This table holds calculated band gaps for 10 crystals of space group P4/nmm. The method was optB86b-vdW, and the program was VASP. The structures used here had been relaxed with PBE+D3(BJ). The mean atomic mass is not a calculated result but follows from the formula.

\begin{tabular}{lrr}
\hline
crystal & mean atomic mass (u) & band gap (eV) \\
\hline
BaSnF4 & 55.3 & 3.6 \\
LaIO & 93.9 & 3.2 \\
MgZnSn2O4 & 48.9 & 1.4 \\
ZnCdSn2O4 & 59.9 & 1.0 \\
Bi2S2O & 99.6 & 0.9 \\
SnPbO2 & 89.5 & 0.6 \\
NiSe & 68.8 & 0.0 \\
SnO & 67.4 & 0.0 \\
ZnCuSn2O4 & 53.8 & 0.0 \\
ZnHgSn2O4 & 70.9 & 0.0 \\
\hline
\end{tabular}

The table shows no clear tendency connecting band gap with mean atomic mass.

These calculations do not show whether all of these crystals can be made, and some exist only on paper.